## Crystals that contain indium: band gaps

We calculated band gaps for 11 crystals that contain indium. The method was WC. The program was ABINIT. The results are listed below. The input structures had been relaxed with r2SCAN. Unlike the other columns, the mean atomic mass needs no calculation. It is fixed by the formula.

\begin{tabular}{lrr}
\hline
crystal & band gap (eV) & mean atomic mass (u) \\
\hline
Al2InP3 (P3m1) & 1.17 & 44 \\
AlInS3 (R3c) & 1.46 & 48 \\
Al2GaInS6 (R3) & 1.51 & 43 \\
V2GaInO8 (P2) & 1.63 & 35 \\
YInAu2 (Heusler) & 0.00 & 149 \\
Al2InP2N (Imm2) & 0.85 & 41 \\
VIn2PO8 (Amm2) & 2.80 & 37 \\
Sc2AlIn3N6 (P2/m) & 0.89 & 45 \\
K2InBO4 (F-43m) & 2.07 & 33 \\
GaInO3 (R3m) & 0.44 & 47 \\
InN (wurtzite) & 0.00 & 64 \\
\hline
\end{tabular}

The 4 crystals that contain oxygen have a mean band gap of 1.73 eV. The others have a mean of 0.84 eV. A higher mean atomic mass tends to go with a smaller band gap. AlInS3 and Al2InP2N are one exception to this. The mean atomic mass of AlInS3 is higher (48 u against 41 u). Its band gap is larger (1.46 eV against 0.85 eV).